### Crystals that contain yttrium: elastic constant C33 and phonon-limited hole mobility at 300 K

Here we collect the elastic constant C33 and phonon-limited hole mobility at 300 K of 11 crystals that contain yttrium. The values come from calculations with PBEsol, run in Quantum ESPRESSO. For the mobility, the bands were fitted to HSE06 in VASP, and the electron–phonon couplings come from a GGA in Quantum ESPRESSO.

```json
[
  {"crystal": "YScAl2N4 (R3m)", "C33 (GPa)": 482.05, "hole mobility at 300 K (cm²/(V s))": 276},
  {"crystal": "YScAl2N4 (R-3m)", "C33 (GPa)": 459.89, "hole mobility at 300 K (cm²/(V s))": 279},
  {"crystal": "YScAlN3 (P3m1)", "C33 (GPa)": 428.74, "hole mobility at 300 K (cm²/(V s))": 308},
  {"crystal": "Y2AlN3 (P-3m1)", "C33 (GPa)": 378.23, "hole mobility at 300 K (cm²/(V s))": 247},
  {"crystal": "YScGaN3 (P3m1)", "C33 (GPa)": 375.68, "hole mobility at 300 K (cm²/(V s))": 149},
  {"crystal": "Y2ScGaN4 (R-3m)", "C33 (GPa)": 362.58, "hole mobility at 300 K (cm²/(V s))": 147},
  {"crystal": "YScN2 (P3m1)", "C33 (GPa)": 199.54, "hole mobility at 300 K (cm²/(V s))": 114},
  {"crystal": "YHSe (P-6m2)", "C33 (GPa)": 191.72, "hole mobility at 300 K (cm²/(V s))": 428},
  {"crystal": "YGaN2 (P-4m2)", "C33 (GPa)": 171.56, "hole mobility at 300 K (cm²/(V s))": 39},
  {"crystal": "YTlS2 (R-3m)", "C33 (GPa)": 90.67, "hole mobility at 300 K (cm²/(V s))": 100},
  {"crystal": "NaYSe2 (R-3m)", "C33 (GPa)": 58.33, "hole mobility at 300 K (cm²/(V s))": 33}
]
```

In this table, the phonon-limited hole mobility at 300 K of YHSe is the highest, at 428 cm²/(V s). That of NaYSe2 is the lowest, at 33 cm²/(V s). The phonon-limited hole mobility at 300 K tends to follow the elastic constant C33. When the elastic constant C33 is higher, the phonon-limited hole mobility at 300 K is mostly higher. Y2AlN3 and YHSe go against this trend. Y2AlN3 has the higher elastic constant C33 of the two, 378.23 GPa against 191.72 GPa. Yet its phonon-limited hole mobility at 300 K is lower: 247 cm²/(V s) against 428 cm²/(V s). YScAl2N4 (R3m) and YScAlN3 also break the trend. YScAl2N4 (R3m) has the higher elastic constant C33, 482.05 GPa compared with 428.74 GPa. But its phonon-limited hole mobility at 300 K, 276 cm²/(V s), is lower than the 308 cm²/(V s) of YScAlN3.